Below are 14 crystals that contain hafnium. For each, shear modulus, formation energy and transverse speed of sound were calculated with MACE-MPA-0, using MACE. Whether all these crystals can be made is not shown by this kind of calculation. Some are known only on paper.

| crystal | structure | shear modulus (GPa) | formation energy (eV/atom) | transverse speed of sound (km/s) |
|---|---|---|---|---|
| Hf2Ti2TaN5 | Imm2 | 111.55 | -1.6235 | 3.203 |
| BaHfAl4 | F-43m | 36.41 | -0.0641 | 2.537 |
| Hf2SiN4 | spinel | 149.25 | -1.3566 | 4.059 |
| Hf8O13 | R-3 | 33.15 | -3.2408 | 1.915 |
| Hf4WC5 | R-3m | 203.06 | -0.8158 | 3.922 |
| ZrHfWN3 | P3m1 | 99.24 | -1.1898 | 2.882 |
| Ba2HfTiO6 | P4/mmm | 99.15 | -3.3645 | 3.739 |
| Hf4TiCN4 | R3m | 153.46 | -1.6603 | 3.566 |
| MgHfB2O6 | R-3 | 77.57 | -3.0148 | 3.831 |
| HfCo3C2 | P6/mmm | 168.56 | -0.1650 | 3.897 |
| Sc2HfGeO7 | Cm | 42.66 | -3.1589 | 2.944 |
| Hf2TiO6 | Immm | 60.53 | -3.4021 | 2.611 |
| Sr3Hf2TaO9 | P4/mmm | 88.58 | -3.3629 | 3.435 |
| HfSnSe2S2 | P1 | 18.22 | -0.7551 | 1.690 |

Sorted by shear modulus, the crystals show a mostly rising transverse speed of sound. A crystal with a higher shear modulus usually has a higher transverse speed of sound. Compare Hf2Ti2TaN5 and MgHfB2O6. For Hf2Ti2TaN5, the shear modulus is 111.55 GPa, for MgHfB2O6 it is 77.57 GPa. So the shear modulus of Hf2Ti2TaN5 is higher. But the transverse speed of sound of Hf2Ti2TaN5, 3.203 km/s, is lower than that of MgHfB2O6, 3.831 km/s. ZrHfWN3 and Sr3Hf2TaO9 form a further exception. ZrHfWN3 has the higher shear modulus (99.24 GPa, with 88.58 GPa for Sr3Hf2TaO9). Its transverse speed of sound is nevertheless lower (2.882 km/s, with 3.435 km/s for Sr3Hf2TaO9).